Calculated density and entropy at 298 K for crystals that contain lithium

For 16 crystals that contain lithium, the density and entropy at 298 K were calculated with PBEsol, using VASP 6.6.1, and the results are collected in the following table.

| crystal | density (g/cm³) | entropy at 298 K (J/(K·mol of atoms)) |
|---|---|---|
| Li2Al2SiGe (P-4m2) | 2.691 | 22.37 |
| LiAl2Pd (Heusler) | 5.024 | 24.53 |
| LiGaSi (half-Heusler) | 3.545 | 24.67 |
| LiAl2Ir (Heusler) | 7.805 | 24.68 |
| Li4Zn4AsP3 (P-43m) | 4.044 | 25.80 |
| BaSr3Li4P4 (C2/m) | 3.416 | 30.20 |
| LiMgRhSn (F-43m) | 6.574 | 30.37 |
| NaLi5 (P-62m) | 0.701 | 30.40 |
| Li4ZnCd3As4 (P-43m) | 5.211 | 33.36 |
| LiHgP (half-Heusler) | 7.110 | 33.94 |
| LiBr (zinc blende) | 2.946 | 35.84 |
| Li3AgCl4 (Pm-3m) | 3.116 | 36.66 |
| BaLiAs (P6_3/mmc) | 4.605 | 37.02 |
| LiAgPtSn (F-43m) | 10.895 | 40.09 |
| LiI (zinc blende) | 3.501 | 41.10 |
| BaLi (CsCl type) | 2.955 | 46.38 |

The highest entropy at 298 K is found for BaLi and the lowest for Li2Al2SiGe. No clear connection between the density and the entropy at 298 K can be seen among these crystals. A mean entropy at 298 K of 23.86 J/(K·mol of atoms) is found for the 3 crystals that contain aluminium, compared with 34.29 J/(K·mol of atoms) for the rest.